# Mean nearest-neighbour distance, elastic constant C11, formation energy and bulk modulus in a set of crystals of three elements

All of the numbers in the following table come from calculations with PBEsol+D3, run in GPAW 26.7.0. They give the mean nearest-neighbour distance, elastic constant C11, formation energy and bulk modulus of 11 crystals of three elements.

| crystal | mean nearest-neighbour distance (Å) | C11 (GPa) | formation energy (eV/atom) | bulk modulus (GPa) |
|---|---|---|---|---|
| SiGeC6 (P-4m2) | 1.6962 | 626.65 | 0.630 | 284 |
| Al3AsP2 (P3m1) | 2.3732 | 150.74 | -0.519 | 84 |
| GeSeS (P3m1) | 2.4633 | 131.36 | -0.262 | 41 |
| Al3Sb2As (P3m1) | 2.5494 | 107.55 | -0.181 | 61 |
| Zn3Te2Se (I-4m2) | 2.5197 | 100.39 | -0.438 | 59 |
| In2BiAs (P-4m2) | 2.7055 | 74.89 | -0.033 | 48 |
| Cd3Te2Se (I-4m2) | 2.6954 | 73.95 | -0.395 | 50 |
| CsZnCl3 (cubic perovskite) | 2.6739 | 69.80 | -1.641 | 44 |
| Mg3ZnSe4 (P-43m) | 2.4781 | 69.16 | -1.064 | 56 |
| CsNa2Sb (Heusler) | 3.4299 | 41.06 | -0.413 | 20 |
| CsNa2Bi (Heusler) | 3.4887 | 36.49 | -0.388 | 17 |

- There is a clear inverse trend between the elastic constant C11 and the mean nearest-neighbour distance. On the whole, the crystals with a higher elastic constant C11 show a smaller mean nearest-neighbour distance.
- Not every pair follows the trend, however. In2BiAs has a higher elastic constant C11 than Mg3ZnSe4, with 74.89 GPa compared with 69.16 GPa, but its mean nearest-neighbour distance of 2.7055 Å is larger than the 2.4781 Å of Mg3ZnSe4.
- Reading down the column, we find that the elastic constant C11 is highest for SiGeC6, at 626.65 GPa, and lowest for CsNa2Bi, at 36.49 GPa.